# Crystals of three elements and their calculated band gap and heat capacity at 300 K

The following table contains band gap and heat capacity at 300 K for 10 crystals of three elements. The values were calculated with VASP 6.6.1 at the PBEsol level.

```
crystal,band gap (eV),isobaric heat capacity at 300 K (J/(K·mol of atoms))
Ti3AlN4 (Pm-3m),0.000,19
LuBS3 (R-3c),2.075,21
Ti3CdC (Pm-3m),0.000,21
LiAl2Pd (Heusler),0.000,22
Li2CuSb (P6_3/mmc),0.000,23
HfPtSi (half-Heusler),1.330,23
AlIn3As4 (I-42m),0.159,23
Cd2TeS (P-4m2),0.431,24
HfSnSe (P4/nmm),0.000,25
NaInSi (P4/nmm),0.000,25
```

For the 3 crystals that contain aluminium, the heat capacity at 300 K averages 21 J/(K·mol of atoms), whereas the remaining crystals average 23 J/(K·mol of atoms). The values in the table give no indication of a clear link between the heat capacity at 300 K and the band gap.